## Computed birefringence, Debye temperature and elastic constant C13 of crystals that contain aluminium

Scope: 6 crystals that contain aluminium. Quantities: birefringence, Debye temperature and elastic constant C13. All were calculated with PBEsol in the unnamed plane-wave code.

| crystal | structure | birefringence, extraordinary less ordinary index | elastic Debye temperature (K) | C13 (GPa) |
|---|---|---|---|---|
| Al6AsN5 | P31m | 0.09 | 741 | 86.7 |
| LiAlTe2 | I-42d | 0.07 | 189 | 26.3 |
| Al3In2AsP4 | R3m | 0.03 | 375 | 41.6 |
| Al2O3 | R-3c | −0.01 | 1004 | 117.1 |
| LiAl3As2Se2 | P-4m2 | −0.17 | 308 | 36.6 |
| Al4GaAsP4 | R3m | −0.01 | 469 | 43.8 |

The elastic constant C13 of Al2O3 is the highest in the set (117.1 GPa). The elastic constant C13 of LiAlTe2 is the lowest (26.3 GPa). Sorted by Debye temperature, the crystals stand in exactly the same order as sorted by elastic constant C13. There is no exception.